Table of crystals that contain oxygen with their density and volume per atom

For 16 crystals that contain oxygen, the table gives density and volume per atom. Everything in it was computed with optB88-vdW in SIESTA 5.4.2. The mean atomic mass isn't a calculated result. It follows directly from the formula.

| crystal | structure | mean atomic mass (u) | density (g/cm³) | volume per atom (Å³) |
|---|---|---|---|---|
| K4BiSbO5 | Amm2 | 51.56 | 3.89 | 22.0 |
| Na2O | Pn-3m | 20.66 | 1.62 | 21.2 |
| InAuO | Pma2 | 109.26 | 8.79 | 20.7 |
| TiTaNbVO8 | Pmm2 | 41.72 | 3.80 | 18.3 |
| WMoO5 | I4mm | 51.40 | 4.76 | 17.9 |
| ZrHgCO | P3m1 | 79.96 | 7.57 | 17.5 |
| SrO | rock salt | 51.81 | 4.96 | 17.3 |
| PbSO3 | P2_1/m | 57.45 | 6.32 | 15.1 |
| Ba2TiPbO6 | P4/mmm | 62.57 | 7.05 | 14.7 |
| Zr3N2O3 | Cmcm | 43.71 | 4.99 | 14.6 |
| La2CuO4 | I4/mmm | 57.91 | 6.61 | 14.5 |
| Ta2O5 | Pmmn | 63.13 | 7.46 | 14.1 |
| Ni2SeSO | P-6m2 | 48.88 | 5.84 | 13.9 |
| LaScNb2O8 | Cm | 41.47 | 5.11 | 13.5 |
| BaSrTi2O6 | Fm-3m | 41.67 | 5.51 | 12.6 |
| ZrO2 | Pca2_1 | 41.07 | 5.89 | 11.6 |

Of all the crystals listed, InAuO has the highest density and Na2O the lowest density: 8.79 g/cm³ and 1.62 g/cm³, respectively. Broadly, the crystals with a higher density are the ones with a higher mean atomic mass, though there are exceptions. ZrO2 and K4BiSbO5 go against it. The density of ZrO2 is higher than that of K4BiSbO5 (5.89 g/cm³ and 3.89 g/cm³), but the mean atomic mass of ZrO2 is lower: 41.07 u compared with 51.56 u. Why is K4BiSbO5 less dense when its atoms are heavier? They take up more room, 22.0 Å³ per atom versus 11.6 Å³ for ZrO2, and with density being mean atomic mass divided by volume per atom, that's the whole story. A further case is BaSrTi2O6 versus WMoO5: with 5.51 g/cm³ against 4.76 g/cm³, BaSrTi2O6 has a higher density, but with 41.67 u against 51.40 u, its mean atomic mass is lower. More room per atom is what makes WMoO5 less dense than BaSrTi2O6: 17.9 Å³ versus 12.6 Å³. That outweighs the heavier atoms of WMoO5, since density is just mean atomic mass over volume per atom.